Calculations with BLYP in Quantum ESPRESSO were carried out for 16 crystals that contain tellurium, and the resulting minimum direct gaps are collected below. Relaxation of the structures had been carried out beforehand with PBEsol. The column of mean atomic mass is derived from the chemical formula alone.

```
crystal     structure  mean atomic mass (u)  minimum direct gap (eV)
GaInCu2Te4        I-4                   103                    0.233
Ge3SnTe4           Cm                   106                    0.316
BiSbTe2S           Pm                   124                    0.349
Ba2ZnTeO6       Fm-3m                    56                    0.702
ZnCdTe2           R3m                   108                    0.717
ZnCdTe2         I-42d                   108                    0.914
MgCd3Te4        P-43m                   109                    1.123
Pb4TeSeS2        P3m1                   137                    1.131
ZnTe         wurtzite                    96                    1.219
Pb2TeS            R3m                   144                    1.296
Rb2PtTe2         Immm                   124                    1.456
ZnTeO4          F-43m                    43                    1.706
LiTeH          Pmc2_1                    45                    1.919
BaTe        rock salt                   132                    1.989
MgBe3Te4        P-43m                    70                    2.265
K2TeO3            P-3                    42                    3.788
```

Values of the minimum direct gap range from 0.233 eV for GaInCu2Te4 to 3.788 eV for K2TeO3. For the crystals listed, the minimum direct gap shows no clear dependence on the mean atomic mass. The 3 crystals that contain oxygen have a mean minimum direct gap of 2.065 eV, the others one of 1.148 eV.